The table below lists the gap between filled and empty levels and maximum atomic spin moment of 17 point defects in crystals that contain oxygen, all of which were calculated with mBJ in VASP. The geometries entering the calculations had been obtained earlier by relaxation with PBE.

| crystal | crystal structure | defect | gap between filled and empty levels (eV) | max. spin moment of an atom (μB) |
|---|---|---|---|---|
| CsHSO4 | P2_1/c | P-doped, cell of 28 atoms | 3.626 | 0.40 |
| SiO2 | rutile | 12.5% N | 3.365 | 0.65 |
| Al3InO6 | R3 | 16.7% N | 3.052 | 0.58 |
| ScTa2AlO8 | Imm2 | P-doped, cell of 36 atoms | 2.356 | 0.39 |
| Hf2SiGeO8 | I-4 | Nb-doped, cell of 24 atoms | 2.180 | 0.86 |
| HfSiO4 | I4_1/amd | 25% Nb | 1.961 | 0.93 |
| MgZn2O3 | Imm2 | Mn-doped, cell of 30 atoms | 1.911 | 4.41 |
| ScAlO3 | Cm | 25% Ti | 1.799 | 0.83 |
| ZrO2 | P2_1/c | 25% Nb | 1.008 | 0.88 |
| Al2O3 | R-3c | Sn-doped, cell of 40 atoms | 0.812 | 0.41 |
| ScAl3O6 | R3 | Zr-doped, cell of 40 atoms | 0.739 | 0.70 |
| AlGaO3 | R32 | Pb-doped, cell of 40 atoms | 0.675 | 0.26 |
| Lu2TaNbO8 | P2 | Ta-on-Lu antisite (site 1 of 2), cell of 24 atoms | 0.653 | 0.81 |
| TiMoBi2O8 | C2 | O vacancy (site 2 of 4), cell of 23 atoms | 0.248 | 0.81 |
| Al3GaO6 | R3 | 16.7% Si | 0.155 | 0.53 |
| Li2TaNbO6 | R3 | Sn-doped, cell of 40 atoms | 0.000 | 0.24 |
| SrTiO3 | cubic perovskite | 25% V | 0.000 | 0.81 |

Averaged over the 3 crystals that contain silicon, the gap between filled and empty levels comes to 2.502 eV, compared with 1.217 eV for the others. In the present set, the maximum atomic spin moment varies without any clear dependence on the gap between filled and empty levels.